# Distance to the site's neighbours, change in volume per atom and substitution energy of point defects in crystals that contain copper

UPET 0.3.1 calculations with PET-OMat-S gave the distance to the site's neighbours, change in volume per atom and substitution energy of the 10 point defects in crystals that contain copper set out in the table.

```
crystal,crystal structure,defect,mean distance to neighbours (Å),change in volume (%),substitution energy (eV)
La2CuO4,Cmce,"Ag-doped, cell of 28 atoms",2.1432,5.607,1.6
ZnCu2GeSe4,I-42m,"Sb-doped, cell of 32 atoms",2.5727,1.284,1.3
LaCu2Ge2,I4/mmm,"Ru-doped, cell of 25 atoms",2.4601,0.636,0.2
CoCuSi4,R-3m,"Ag-doped, cell of 24 atoms",2.5344,2.954,1.3
CdCu2SnTe4,I-42m,"Ag-doped, cell of 32 atoms",2.7728,1.445,0.0
KCu4S3,P4/mmm,"Ba-doped, cell of 32 atoms",3.5794,-0.791,-1.7
CuAsS,Pnma,"Al-doped, cell of 24 atoms",2.4434,-0.221,-0.3
CoNiCu2,P4mm,"Au-doped, −3.6% biaxial strain in the (001) plane, cell of 36 atoms",2.5663,1.207,0.7
CuAu3Sn4,P-3m1,"In-doped, cell of 32 atoms",2.8658,-0.306,-0.1
Cu4SbAs,P4mm,"Ge-doped, cell of 24 atoms",2.6703,-0.341,0.1
```

Where the substitution energy is higher, the change in volume per atom is mostly larger as well, though not in every case. Compare Ru-doped LaCu2Ge2 and Ag-doped CdCu2SnTe4. Although Ru-doped LaCu2Ge2 has the higher substitution energy (0.2 eV, with 0.0 eV for Ag-doped CdCu2SnTe4), its change in volume per atom is smaller, at 0.636 % against 1.445 %. For change in volume per atom, the extremes are Ag-doped La2CuO4 at 5.607 % and Ba-doped KCu4S3 at -0.791 %, the former being the largest and the latter the smallest in the set.